For 12 crystals of space group Pm that contain germanium, the density and volume per atom were calculated with SevenNet-l3i5, using SevenNet 0.13.0, and are collected in the table below. Note on the mass column: these values follow from the formulas and are not calculated results.

\begin{tabular}{lrrr}
\hline
crystal & density (g/cm³) & mean atomic mass (u) & volume per atom (Å³) \\
\hline
Pt4SiGe3 & 12.854 & 128.3 & 16.573 \\
PtRu3SiGe3 & 10.231 & 93.0 & 15.100 \\
W2Si3Ge & 10.270 & 87.4 & 14.136 \\
ScZrHf2Si2Ge2 & 7.914 & 86.8 & 18.217 \\
Pd4SiGe3 & 8.546 & 84.0 & 16.314 \\
Co3PtSiGe3 & 9.267 & 77.2 & 13.839 \\
Hf2Ti2Si3Ge & 7.674 & 76.2 & 16.488 \\
VNi2Pd3Si2Ge & 8.354 & 68.5 & 13.613 \\
Ni4SiGe3 & 7.554 & 60.1 & 13.210 \\
ZrTi3Si2Ge2 & 5.524 & 54.5 & 16.393 \\
SiGe & 3.816 & 50.4 & 21.915 \\
Si3GeC2N8 & 3.673 & 20.9 & 9.461 \\
\hline
\end{tabular}

The density mostly follows the mean atomic mass: crystals with a higher mean atomic mass generally show a higher density. An exception can be seen in ScZrHf2Si2Ge2 and Co3PtSiGe3. With a mean atomic mass of 86.8 u against 77.2 u, ScZrHf2Si2Ge2 has the higher mean atomic mass, and still its density is lower: 7.914 g/cm³ against 9.267 g/cm³ for Co3PtSiGe3. The heavier atoms of ScZrHf2Si2Ge2 do not make it denser than Co3PtSiGe3, because they take up more room: 18.217 Å³ per atom compared with 13.839 Å³. Going down the group in the series Ni4SiGe3 7.554 g/cm³, Pd4SiGe3 8.546 g/cm³, Pt4SiGe3 12.854 g/cm³, the density rises without interruption.